I computed lattice parameter c and Fermi velocity for 10 crystals of the NiAs type with WC, using Quantum ESPRESSO 7.5. The results are in the table.

| crystal | c (Å) | mean Fermi velocity (×10⁵ m/s) |
|---|---|---|
| PtSn | 5.455 | 9.5 |
| NbTe | 5.268 | 4.0 |
| CoSi | 4.972 | 5.4 |
| RhPb | 5.752 | 7.4 |
| CdAu | 5.430 | 11.3 |
| SiGe | 5.776 | 11.2 |
| BAs | 5.475 | 11.3 |
| PdPb | 5.539 | 8.0 |
| BeTe | 5.998 | 5.5 |
| PtPb | 5.490 | 7.8 |

The lattice parameter c is largest for BeTe, with 5.998 Å, and smallest for CoSi, with 4.972 Å. In this table the lattice parameter c does not follow the Fermi velocity in any clear way.